VASP was used to calculate maximum atomic spin moment and volume per atom at the PBEsol level for 8 crystals that contain cobalt, and the table reports the values obtained. The mean atomic mass is not a calculated result. It follows directly from the chemical formula.

<table>
<tr><th>crystal</th><th>mean atomic mass (u)</th><th>max. spin moment of an atom (μB)</th><th>volume per atom (Å³)</th></tr>
<tr><td>CoPO3 (P4mm)</td><td>27.58</td><td>0.14</td><td>9.93</td></tr>
<tr><td>Ti3Co2PdGe3 (Amm2)</td><td>65.09</td><td>0.22</td><td>13.94</td></tr>
<tr><td>Cr2CoNiO8 (C2/m)</td><td>29.13</td><td>1.25</td><td>10.70</td></tr>
<tr><td>CoNiCu2 (Cm)</td><td>61.18</td><td>1.58</td><td>10.86</td></tr>
<tr><td>Mn2Al4CoAu (Pmmm)</td><td>59.21</td><td>2.28</td><td>13.09</td></tr>
<tr><td>Fe3Co3Si2 (R3m)</td><td>50.06</td><td>2.69</td><td>10.65</td></tr>
<tr><td>FeCo2Pd5 (Pm)</td><td>88.23</td><td>3.00</td><td>13.32</td></tr>
<tr><td>MnCoPdPt (P4mm)</td><td>103.84</td><td>3.63</td><td>13.52</td></tr>
</table>

Of all entries, Ti3Co2PdGe3 has the largest volume per atom, 13.94 Å³, and CoPO3 the smallest, 9.93 Å³. Crystals with a higher mean atomic mass mostly have a larger volume per atom as well.

CoNiCu2 and Mn2Al4CoAu deviate from this tendency. CoNiCu2 has the higher mean atomic mass of the two (61.18 u against 59.21 u), yet its volume per atom is smaller than that of Mn2Al4CoAu (10.86 Å³ against 13.09 Å³). Averaged over the 3 crystals that contain palladium, the volume per atom is 13.59 Å³. Averaged over the rest, it is 11.05 Å³.